The table lists the formation energy, volume per atom and maximum atomic spin moment of 7 crystals of four elements, calculated with PBE+U in VASP 6.6.1.

```
crystal       structure  formation energy (eV/atom)  volume per atom (Å³)  max. spin moment of an atom (μB)
GdMg3AsP2      P6_3/mmc                       -0.85                  23.4                              6.88
VGeCO5             P3_1                       -1.71                  10.5                              2.72
Li5Fe2Ir2O10         C2                       -1.75                  10.0                              4.24
Gd3Si2S8Br         C2/c                       -1.76                  22.9                              6.87
VCrFeO6          P4_2nm                       -2.00                  10.2                              4.27
Eu2GaInO5          Ima2                       -2.59                  15.1                              6.73
Y2MnCoO6         P2_1/c                       -2.88                  11.2                              3.26
```

Of all entries, GdMg3AsP2 has the highest formation energy, at -0.85 eV/atom, and Y2MnCoO6 the lowest, at -2.88 eV/atom. Formation energy does not follow maximum atomic spin moment in any clear way across these crystals. GdMg3AsP2 (maximum atomic spin moment 6.88 μB) and Gd3Si2S8Br (maximum atomic spin moment 6.87 μB) are close in maximum atomic spin moment but differ clearly in formation energy, -0.85 eV/atom against -1.76 eV/atom.

Calculations of this kind do not show whether all of these crystals can be made. Some exist only on paper.